This table covers 6 point defects in crystals that contain selenium. The maximum atomic spin moment and maximum gap near the Fermi level shown for each were computed with PBEsol, and the runs were done in CP2K 2026.2. All calculations start from structures relaxed with PBE.

| crystal | crystal structure | defect | max. spin moment of an atom (μB) | max. gap near the Fermi level (eV) |
|---|---|---|---|---|
| NaCrSeS | R3m | Na vacancy, cell of 27 atoms | 3.30 | 0.83 |
| BaLi4Se2I2 | P4/mmm | Bi-doped, cell of 36 atoms | 0.82 | 0.34 |
| SnSe2 | I-42d | As-doped, cell of 30 atoms | 0.80 | 0.52 |
| KNaLi2Se2 | P4mm | 12.5% P, +1% biaxial strain in the (001) plane | 0.70 | 1.42 |
| Ga4In2SeS5 | – | Zn-doped, sheet, cell of 36 atoms | 0.30 | 1.02 |
| TaCu3Se4 | P-43m | Cu-on-Ta antisite, cell of 32 atoms | 0.29 | 1.09 |

Crystals with a larger maximum atomic spin moment mostly have a smaller maximum gap near the Fermi level, though the trend is not strict. The trend does not hold for the Na vacancy in NaCrSeS and Bi-doped BaLi4Se2I2. With 3.30 μB against 0.82 μB, the Na vacancy in NaCrSeS has the larger maximum atomic spin moment, and still its maximum gap near the Fermi level, at 0.83 eV, is larger than that of Bi-doped BaLi4Se2I2, at 0.34 eV. The maximum gap near the Fermi level spans from 0.34 eV for Bi-doped BaLi4Se2I2 to 1.42 eV for KNaLi2Se2 with 12.5% P.